Below are Debye temperature and mean nearest-neighbour distance for 12 crystals that contain copper. The values were computed with PET-OMat-S, using UPET 0.3.1.

| crystal | elastic Debye temperature (K) | mean nearest-neighbour distance (Å) |
|---|---|---|
| Mg3Cu3Bi4 (P-43m) | 59 | 2.791 |
| CuAgSb2 (P-3m1) | 176 | 2.748 |
| CuBr (zinc blende) | 183 | 2.469 |
| CoCuAg2 (Pmm2) | 249 | 2.677 |
| Cu2AgRh (Pmm2) | 292 | 2.643 |
| CdCuO2 (P4/mmm) | 305 | 2.270 |
| TiNbCu2 (Pmmm) | 315 | 2.634 |
| AlCu3 (Cu3Au type) | 364 | 2.599 |
| CoCu4 (C2/m) | 378 | 2.515 |
| Co4NiCu5 (Cm) | 387 | 2.458 |
| CoNiCu2 (Pmm2) | 407 | 2.483 |
| Cu2C (antifluorite) | 489 | 2.153 |

Debye temperature ranges from 59 K for Mg3Cu3Bi4 to 489 K for Cu2C. Crystals with a larger mean nearest-neighbour distance mostly have a lower Debye temperature. The tendency does not hold for TiNbCu2 and CuBr. Although the mean nearest-neighbour distance of TiNbCu2 (2.634 Å) is larger than that of CuBr (2.469 Å), its Debye temperature (315 K) is higher than that of CuBr (183 K). Compared with CdCuO2, CoCu4 too has the larger mean nearest-neighbour distance (2.515 Å against 2.270 Å) but a Debye temperature that is higher (378 K against 305 K).